What follows is a table of minimum direct gaps for 11 crystals that contain oxygen, computed with PBE in Quantum ESPRESSO. For the structures themselves, a prior relaxation with r2SCAN was used. Mean atomic mass in the table comes from the formula, not from the calculations.

```json
[
  {"crystal": "ZrSeO", "structure": "P4/nmm", "mean atomic mass (u)": 62, "minimum direct gap (eV)": 0.63},
  {"crystal": "WBi2O6", "structure": "Cmce", "mean atomic mass (u)": 78, "minimum direct gap (eV)": 1.00},
  {"crystal": "Ba3ZrTi2O9", "structure": "P4mm", "mean atomic mass (u)": 50, "minimum direct gap (eV)": 2.05},
  {"crystal": "BaSrTi2O6", "structure": "P4/mmm", "mean atomic mass (u)": 42, "minimum direct gap (eV)": 2.06},
  {"crystal": "Sr3ZrTi2O9", "structure": "P4/mmm", "mean atomic mass (u)": 40, "minimum direct gap (eV)": 2.14},
  {"crystal": "KLaSn2O6", "structure": "P4/mmm", "mean atomic mass (u)": 51, "minimum direct gap (eV)": 2.16},
  {"crystal": "HfTi3O8", "structure": "Pm", "mean atomic mass (u)": 38, "minimum direct gap (eV)": 3.16},
  {"crystal": "BaZr2PbO6", "structure": "P4/mmm", "mean atomic mass (u)": 62, "minimum direct gap (eV)": 3.47},
  {"crystal": "Al3InO6", "structure": "Cm", "mean atomic mass (u)": 29, "minimum direct gap (eV)": 3.57},
  {"crystal": "ZrO2", "structure": "P2_1/c", "mean atomic mass (u)": 41, "minimum direct gap (eV)": 3.71},
  {"crystal": "SiO2", "structure": "Pccn", "mean atomic mass (u)": 20, "minimum direct gap (eV)": 5.75}
]
```

Crystals with a higher mean atomic mass mostly have a smaller minimum direct gap, though not in every case. Compare BaZr2PbO6 with BaSrTi2O6: BaZr2PbO6 has the higher mean atomic mass, 62 u against 42 u, while its minimum direct gap of 3.47 eV is larger than the 2.06 eV of BaSrTi2O6. ZrO2 and HfTi3O8 break the pattern as well. The mean atomic mass of ZrO2 is higher, at 41 u compared with 38 u, but its minimum direct gap (3.71 eV) is larger than that of HfTi3O8 (3.16 eV). Of all entries, SiO2 shows the largest minimum direct gap, 5.75 eV, and ZrSeO the smallest, 0.63 eV.